For 11 crystals of space group I4mm, the mean nearest-neighbour distance and density of states at the Fermi level given here were calculated with PBEsol, using VASP.

```
crystal,mean nearest-neighbour distance (Å),DOS at the Fermi level (states/eV per atom)
YAlInSb3,2.873,0.46
YAlInAs3,2.691,0.42
TiCoRuSi6,2.395,0.44
La3ScIn4,3.166,1.04
YAlInP3,2.577,0.37
CoPtRuSi6,2.364,0.38
CoIrRuSi6,2.363,0.43
CoNiRuSi6,2.322,0.33
LiLa3In4,3.135,0.86
CaLa3In4,3.216,0.95
CoPdRuSi6,2.361,0.39
```

At 1.04 states/eV per atom, the density of states at the Fermi level of La3ScIn4 is the highest listed here. The lowest value, 0.33 states/eV per atom, is that of CoNiRuSi6. The mean nearest-neighbour distance and the density of states at the Fermi level tend to rise together: a larger mean nearest-neighbour distance usually comes with a higher density of states at the Fermi level.

YAlInP3 goes against this trend. Its mean nearest-neighbour distance is larger than that of CoIrRuSi6, 2.577 Å against 2.363 Å. Yet its density of states at the Fermi level is lower, 0.37 states/eV per atom against 0.43 states/eV per atom. YAlInAs3 and TiCoRuSi6 form a further exception. The mean nearest-neighbour distance of YAlInAs3 is larger (2.691 Å versus 2.395 Å), while its density of states at the Fermi level (0.42 states/eV per atom) is lower than that of TiCoRuSi6 (0.44 states/eV per atom). The density of states at the Fermi level shows no steady rise or fall along CoNiRuSi6 0.33 states/eV per atom, CoPdRuSi6 0.39 states/eV per atom, CoPtRuSi6 0.38 states/eV per atom, although only one element changes, moving down its group. For the 3 crystals in the table that contain lanthanum, the mean density of states at the Fermi level comes to 0.95 states/eV per atom. The remaining crystals have a mean of 0.40 states/eV per atom.

Whether each of these crystals can actually be made is not decided by such calculations, and some exist only on paper.